For 11 crystals with the spinel structure, we calculated the effective electron mass, lattice parameter a, band gap and effective hole mass with PBEsol, using VASP 6.6.1. The results are collected in the table below.

```
crystal	electron mass (mₑ)	a (Å)	band gap (eV)	hole mass (mₑ)
CaCr2O4	1.01	8.65	0.8	2.91
Na2WO4	0.52	9.12	4.9	4.53
CaAl2S4	0.51	10.50	2.4	1.76
MgSc2S4	0.51	10.58	1.5	0.54
ZnGa2S4	0.44	10.09	1.3	0.67
Al2CdS4	0.34	10.25	2.5	0.65
Sc2CdS4	0.24	10.68	0.8	0.41
Y2CdSe4	0.14	11.62	0.5	0.32
Sc2CdSe4	0.14	11.18	0.3	0.25
ZnIn2S4	0.12	10.59	1.3	0.90
Al2CdSe4	0.09	10.82	1.4	0.53
```

The effective electron mass and the lattice parameter a largely run against each other here: a larger effective electron mass usually comes with a smaller lattice parameter a. One exception is given by MgSc2S4 and Al2CdS4: the effective electron mass is larger for MgSc2S4 (0.51 mₑ) than for Al2CdS4 (0.34 mₑ), while the lattice parameter a is larger for MgSc2S4 (10.58 Å) than for Al2CdS4 (10.25 Å). The tendency also fails for Y2CdSe4 compared with Al2CdSe4. The effective electron mass of Y2CdSe4 is larger (0.14 mₑ against 0.09 mₑ), and yet its lattice parameter a is larger than that of Al2CdSe4 (11.62 Å against 10.82 Å). The 3 crystals that contain selenium have a mean effective electron mass of 0.12 mₑ, compared with 0.46 mₑ for the rest.

Band gaps calculated with PBEsol are usually smaller than measured ones.